Using VASP at the LDA level, I obtained the band gaps for 8 crystals of space group C2/m that contain aluminium, as tabulated below. For the crystal structures, I relied on a prior relaxation performed with r2SCAN. Note on the mass column: these values follow from the formulas and were not computed.

```
crystal    band gap (eV)  mean atomic mass (u)
AlGa               0.000                  48.4
AlCu               0.000                  45.3
TiTaAl2C4          0.000                  41.4
Zn2Al5             0.000                  38.0
NbAlO4             3.530                  30.6
YAl4N5             1.729                  26.7
ScAlN2             0.617                  25.0
Al4GeO8            3.973                  23.7
```

A higher mean atomic mass mostly goes along with a smaller band gap in this set. An exception is found for NbAlO4 and ScAlN2: the mean atomic mass of NbAlO4 is higher (30.6 u against 25.0 u), yet its band gap is larger (3.530 eV against 0.617 eV).